Computed elastic constant C11, elastic constant C13, bulk modulus and mean nearest-neighbour distance for crystals of four elements

Calculated values of the elastic constant C11, elastic constant C13, bulk modulus and mean nearest-neighbour distance for 12 crystals of four elements are summarized below. The calculations used SevenNet-l3i5 as implemented in SevenNet.

| crystal | structure | C11 (GPa) | C13 (GPa) | bulk modulus (GPa) | mean nearest-neighbour distance (Å) |
|---|---|---|---|---|---|
| AlGaIn2Sb4 | P-4m2 | 60.12 | 28 | 36 | 2.7461 |
| TiZnSeC | R3m | 71.87 | 30 | 46 | 2.1298 |
| MgZn2SeS2 | P3m1 | 96.44 | 39 | 61 | 2.3891 |
| Zn5Hg2TeS6 | R3m | 83.38 | 40 | 58 | 2.4220 |
| BaSc2Si2O8 | P-3 | 102.22 | 47 | 65 | 1.7773 |
| Mg3ZnSi4N8 | R-3m | 465.41 | 65 | 219 | 1.9934 |
| ZrNbPb2O6 | P4/mmm | 226.45 | 86 | 152 | 2.2344 |
| CaTaNO2 | P4/mmm | 422.82 | 89 | 201 | 2.1736 |
| TaPbNO2 | P4/mmm | 373.11 | 107 | 198 | 2.2018 |
| Co2Ni2SiGe | P3m1 | 320.14 | 126 | 213 | 2.3433 |
| Ti3Al2Mo3C4 | P-3m1 | 280.33 | 138 | 182 | 2.2354 |
| Zr2SiGeO8 | I-4 | 360.92 | 145 | 215 | 1.8032 |

Among these crystals, Mg3ZnSi4N8 has the highest bulk modulus, 219 GPa, and AlGaIn2Sb4 the lowest, 36 GPa. A higher bulk modulus is mostly accompanied by a higher elastic constant C11 in this set, though not in every case.

Co2Ni2SiGe runs against this trend. Its bulk modulus is higher than that of TaPbNO2 (213 GPa against 198 GPa), yet its elastic constant C11 is lower (320.14 GPa against 373.11 GPa). Zr2SiGeO8 and CaTaNO2 also depart from the trend. Although Zr2SiGeO8 has the higher bulk modulus of the two, 215 GPa compared with 201 GPa, its elastic constant C11 is lower, 360.92 GPa against 422.82 GPa.